# Table of distance to the site's neighbours, substitution energy and maximum gap near the Fermi level for antimony-doped crystals

The table lists 14 antimony-doped crystals with their distance to the site's neighbours, substitution energy and maximum gap near the Fermi level. All values were calculated with PBE in VASP 6.6.1.

| crystal | crystal structure | defect | mean distance to neighbours (Å) | substitution energy (eV) | max. gap near the Fermi level (eV) |
|---|---|---|---|---|---|
| C | diamond | Sb-doped, cell of 54 atoms | 1.8981 | 16.161 | 3.516 |
| BaTiFe2O6 | R3 | Sb-doped, cell of 40 atoms | 2.0472 | 4.991 | 0.749 |
| HfSnO4 | Cmmm | Sb-doped, cell of 24 atoms | 2.1220 | 7.256 | 1.263 |
| MgAlGaO4 | Imma | Sb-doped, cell of 28 atoms | 2.2100 | 7.050 | 1.318 |
| HfSiO4 | I4_1/amd | Sb-doped, cell of 36 atoms | 2.2575 | 8.216 | 2.677 |
| MgZnO2 | P4/mmm | Sb-doped, +3% biaxial strain in the (001) plane, cell of 32 atoms | 2.2873 | 3.695 | 0.814 |
| MgO | rock salt | Sb-doped, cell of 54 atoms | 2.3053 | 8.520 | 2.925 |
| Na3PSe4 | P-42_1c | Sb-doped, cell of 32 atoms | 2.5134 | 0.315 | 0.977 |
| Al5GaAs3P3 | Cm | Sb-doped, cell of 24 atoms | 2.6014 | 0.855 | 1.120 |
| ZnTe | zinc blende | Sb-doped, cell of 32 atoms | 2.6038 | 1.434 | 0.994 |
| Ga5AsP4 | I-4 | Sb-doped, cell of 40 atoms | 2.6049 | 0.704 | 1.194 |
| ZrSn2S6 | – | Sb-doped, sheet, cell of 27 atoms | 2.6126 | 0.684 | 0.471 |
| CdTe | zinc blende | Sb-doped, cell of 32 atoms | 2.7871 | 1.540 | 0.486 |
| Hf3TeS5 | – | Sb-doped, sheet, cell of 36 atoms | 2.9616 | 2.067 | 0.520 |

The substitution energy and the distance to the site's neighbours tend to move in opposite directions. Where the substitution energy is higher, the distance to the site's neighbours is mostly smaller. Not every pair follows this. Sb-doped Hf3TeS5 has a substitution energy of 2.067 eV, and Sb-doped Na3PSe4 one of 0.315 eV. The distance to the site's neighbours of Sb-doped Hf3TeS5 is larger, however, at 2.9616 Å compared with 2.5134 Å. Among these crystals, the distance to the site's neighbours of Sb-doped Hf3TeS5 is largest, namely 2.9616 Å. That of Sb-doped C is smallest, namely 1.8981 Å. The defect energies are for neutral defects. Atoms are taken to be exchanged with the pure elements.